The table below lists the distance to the site's neighbours and change in volume per atom of 9 point defects in crystals that contain yttrium, all calculated with PBEsol in the unnamed plane-wave code.

| crystal | crystal structure | defect | mean distance to neighbours (Å) | change in volume (%) |
|---|---|---|---|---|
| LaYO3 | R32 | Ba-doped, cell of 30 atoms | 2.66 | 2.69 |
| Y2Sc2In3N7 | Imm2 | 14.3% C | 2.35 | 1.48 |
| YAlIn2O6 | R3 | 14.3% Ce | 2.37 | 0.32 |
| YN | rock salt | 3.7% Sr | 2.55 | 0.84 |
| BaY2O4 | spinel | Ca-doped, cell of 56 atoms | 2.30 | -1.27 |
| YCuO2 | R-3m | Cd-doped, cell of 28 atoms | 2.18 | 0.90 |
| Y2O3 | Ia-3 | Si-doped, cell of 40 atoms | 2.50 | 2.23 |
| YS2 | C2/m | Hf-doped, cell of 24 atoms | 2.62 | -2.46 |
| YAl4N5 | C2/m | Hf-doped, cell of 60 atoms | 2.17 | 0.97 |

A plot of the distance to the site's neighbours against the change in volume per atom would show the points scattered without a clear trend.